We calculated the density of states near the Fermi level and work function of 14 films with (11-20) faces with PBEsol, using Quantum ESPRESSO, and collect the results here.

\begin{tabular}{lrrrr}
\hline
crystal & crystal structure & film & DOS within 0.2 eV of the Fermi level (states/eV per atom) & work function (eV) \\
\hline
ZnCu6(11-20) & R-3m & 6.4 Å & 0.4 & 4.51 \\
AuPt(11-20) & R-3m & 8.4 Å & 1.0 & 5.29 \\
Nb2AlC(11-20) & P6\_3/mmc & 6.2 Å & 0.7 & 3.66 \\
Ba3Y2Si10(11-20) & – & 10 Å, Y at the surface & 0.4 & 4.34 \\
Ca2N(11-20) & – & 9 Å, Ca at the surface & 0.3 & 2.36 \\
NbSbF(11-20) & R3m & 7.6 Å & 0.6 & 4.83 \\
CrCuSe2(11-20) & R3m & 5.5 Å & 0.4 & 4.96 \\
W2Mo5B14(11-20) & – & 11 Å, W at the surface & 0.5 & 5.32 \\
In2AsP(11-20) & R-3m & 5.9 Å & 0.8 & 4.63 \\
BaZrPI(11-20) & R3m & 8.1 Å & 0.7 & 2.28 \\
AlNi(11-20) & R-3m & 4.1 Å & 0.9 & 4.41 \\
TiSe(11-20) & – & 8 Å, Se at the surface & 0.8 & 3.82 \\
ScCu2IN2(11-20) & P-6m2 & 6.5 Å & 0.6 & 4.52 \\
Ti(11-20) & P6/mmm & 6.8 Å & 1.9 & 4.46 \\
\hline
\end{tabular}

Of all the crystals listed, Ti(11-20) has the highest density of states near the Fermi level (1.9 states/eV per atom) and Ca2N(11-20) the lowest (0.3 states/eV per atom). Across the table, the density of states near the Fermi level does not follow the work function in any obvious way. The work function of ScCu2IN2(11-20) (4.52 eV) is close to that of Ti(11-20) (4.46 eV), yet their density of states near the Fermi level differs clearly, at 0.6 states/eV per atom and 1.9 states/eV per atom.